Point defects in crystals that contain silicon and their maximum atomic spin moment and gap between filled and empty levels

For 13 point defects in crystals that contain silicon we ran r2SCAN calculations in VASP. The table shows the resulting maximum atomic spin moment and gap between filled and empty levels. We did not relax the structures with the same method. They had already been relaxed with PBE.

```
crystal   crystal structure                                      defect  max. spin moment of an atom (μB)  gap between filled and empty levels (eV)
TiPtSi         half-Heusler                                      25% Mn                              3.89                                     0.000
Si2GeN4                  Cc                  Sb-doped, cell of 28 atoms                              0.19                                     0.260
TiSi5C6                P3m1                                     16.7% B                              0.47                                     0.000
Si3Ge3N8                 Pm  Ge vacancy (site 3 of 3), cell of 27 atoms                              0.65                                     0.090
Si2N2O               Cmc2_1                                      25% Bi                              0.24                                     0.409
SiGeO4                   Cc                                    16.7% Al                              0.28                                     0.120
Cd3SiO5              P4/nmm  Cd vacancy (5-fold site), cell of 35 atoms                              0.63                                     0.000
Li2Si2O5               Ccc2                   V-doped, cell of 36 atoms                              0.95                                     1.128
Si3SnO8                P2/m                                     12.5% N                              0.59                                     0.419
TiSiC2                  R3m                Ti vacancy, cell of 27 atoms                              0.39                                     0.000
Si5GeN8                R-3m  Si vacancy (4-fold site), cell of 27 atoms                              0.51                                     0.000
HfSiC2                  R3m                Hf vacancy, cell of 27 atoms                              0.40                                     0.000
Si3N4                 I-43d                                     6.25% C                              0.39                                     1.667
```

Knowing the gap between filled and empty levels of one of these crystals tells you little about its maximum atomic spin moment. TiPtSi with 25% Mn comes out on top in maximum atomic spin moment, at 3.89 μB, while Sb-doped Si2GeN4 sits at the bottom with 0.19 μB. The mean maximum atomic spin moment is 1.58 μB for the 3 crystals that contain titanium and 0.48 μB for all others.